### Table of minimum direct gap, formation energy and volume per atom: crystals of space group Fm-3m

The table below lists the minimum direct gap, formation energy and volume per atom of 11 crystals of space group Fm-3m, all calculated with PBEsol in Quantum ESPRESSO 7.5.

```
crystal    minimum direct gap (eV)  formation energy (eV/atom)  volume per atom (Å³)
Rb2SiF6                        7.2                     -3.1972                16.590
K3BiCl6                        3.9                     -1.5717                34.881
SrCaZr2O6                      3.3                     -3.2594                13.900
KLaZr2O6                       2.7                     -3.1743                13.980
La2TiZnO6                      2.7                     -2.9752                11.962
Sr2CaMoO6                      2.2                     -2.7212                13.800
Ba2LiReO6                      2.0                     -2.4590                13.183
Sr2LiReO6                      1.9                     -2.4435                11.854
ZrTiGe2O6                      1.7                     -2.0970                12.431
LiHf2BiO6                      1.0                     -2.5147                13.356
Na2NbVO6                       0.6                     -2.3807                11.217
```

- There is a general tendency in the table for a larger minimum direct gap to go with a larger volume per atom, although it does not hold for every pair.
- It does not hold for La2TiZnO6 against LiHf2BiO6: minimum direct gap 2.7 eV against 1.0 eV, but volume per atom 11.962 Å³ against 13.356 Å³, so the volume per atom of La2TiZnO6 is smaller.
- For volume per atom, the extremes are K3BiCl6 at 34.881 Å³ and Na2NbVO6 at 11.217 Å³, the former being the largest and the latter the smallest in the set.